This table collects calculated values of bulk modulus and Young's modulus for 12 crystals of three elements. The calculations used GFN1-xTB as implemented in tblite.

| crystal | bulk modulus (GPa) | Young's modulus (GPa) |
|---|---|---|
| GeSnC14 (Amm2) | 374 | 612 |
| Si3SnC4 (P3m1) | 198 | 297 |
| HfSi4C5 (R3m) | 171 | 122 |
| HfSi3C4 (P3m1) | 162 | 107 |
| LiHgC12 (P6/mmm) | 107 | 159 |
| Si7GeSn4 (Cm) | 72 | 74 |
| Cu4Br3Cl (Pm-3m) | 71 | 62 |
| Al2InP3 (I-4m2) | 70 | 82 |
| Si4GeSn3 (Pm) | 67 | 58 |
| Al4Ga3As7 (R3m) | 63 | 75 |
| Ga5As4N (Imm2) | 61 | 83 |
| Ga5In2As7 (R3m) | 58 | 64 |

Where the bulk modulus is higher, the Young's modulus is usually higher too. Cu4Br3Cl and Ga5As4N form an exception. The bulk modulus of Cu4Br3Cl (71 GPa) is higher than that of Ga5As4N (61 GPa). Even so, the Young's modulus of Cu4Br3Cl (62 GPa) is lower than that of Ga5As4N (83 GPa). A further exception appears when Si7GeSn4 is compared with Al2InP3. Here Si7GeSn4 shows the higher bulk modulus (72 GPa against 70 GPa). Yet its Young's modulus of 74 GPa is lower than the 82 GPa found for Al2InP3. At 612 GPa, the Young's modulus of GeSnC14 is the highest in the table. At the other end stands Si4GeSn3, with 58 GPa. A mean Young's modulus of 259 GPa holds for the 5 crystals that contain carbon. The rest have a mean of 71 GPa.